The values of band gap, formation energy and lattice parameter a in the table come from PBEsol calculations in VASP on 12 crystals of space group P-42_1c. Unlike the other columns, the mean atomic mass depends only on the formula.

```
crystal	mean atomic mass (u)	band gap (eV)	formation energy (eV/atom)	a (Å)
Y2O3	45.2	3.40	-3.453	7.73
Sc2O3	27.6	4.17	-3.451	7.17
In2O3	55.5	0.85	-1.469	7.32
Bi2O3	93.2	1.35	-1.268	7.77
Na3PS4	28.5	2.14	-0.907	6.89
Na3AsS4	34.0	1.40	-0.773	6.97
Na3PSe4	52.0	0.97	-0.740	7.22
Na3AsSe4	57.5	0.38	-0.676	7.28
Pd4S	91.5	0.00	-0.230	5.10
Pd4Se	100.9	0.00	-0.169	5.22
In4S	98.3	0.00	-0.068	6.14
In4Te	117.4	0.00	0.001	6.69
```

For the 4 crystals that contain oxygen, the mean band gap is 2.44 eV, while the remaining crystals average 0.61 eV. Crystals with a larger band gap mostly have a lower formation energy. One exception involves Na3AsS4 and In2O3. The band gap of Na3AsS4 is larger (1.40 eV against 0.85 eV), but its formation energy is higher (−0.773 eV/atom against −1.469 eV/atom).